# Summary of change in volume per atom, distance to the site's neighbours and substitution energy across point defects in crystals that contain oxygen

Entries: 7 point defects in crystals that contain oxygen. Columns: change in volume per atom, distance to the site's neighbours and substitution energy, as calculated with MACE-MPA-0+D3(BJ) in MACE 0.3.16.

| crystal | crystal structure | defect | change in volume (%) | mean distance to neighbours (Å) | substitution energy (eV) |
|---|---|---|---|---|---|
| SrH4O3 | Pmc2_1 | Ba-doped, cell of 32 atoms | 3.61 | 3.029 | 0.32 |
| BaTiO3 | R3m | Na-doped, cell of 45 atoms | −1.44 | 2.845 | 3.81 |
| K2ZrO3 | Pnma | Rb-doped, cell of 24 atoms | 1.38 | 2.940 | 0.15 |
| AlGaIn2O6 | P-6m2 | Cd-doped, cell of 40 atoms | 3.03 | 2.157 | 3.37 |
| HfO2 | I4_1/amd | Nb-doped, −0.5% biaxial strain in the (001) plane, cell of 30 atoms | −0.87 | 2.024 | 3.42 |
| SnO2 | P4_2/mnm | Cl-doped, cell of 48 atoms | 2.59 | 2.431 | 3.03 |
| AlCuO2 | R-3m | Zn-doped, +0.8% biaxial strain in the (0001) plane, cell of 28 atoms | 0.16 | 2.060 | 4.69 |

The substitution energy spans 0.15 eV (Rb-doped K2ZrO3) to 4.69 eV (Zn-doped AlCuO2). Crystals with a larger distance to the site's neighbours mostly have a lower substitution energy. Not every pair follows this. For Na-doped BaTiO3 the distance to the site's neighbours is 2.845 Å, for Cd-doped AlGaIn2O6 it is 2.157 Å, yet the substitution energy of Na-doped BaTiO3, at 3.81 eV, is higher than the 3.37 eV of Cd-doped AlGaIn2O6.

Defect energies are for neutral defects, with atoms exchanged with the pure elements.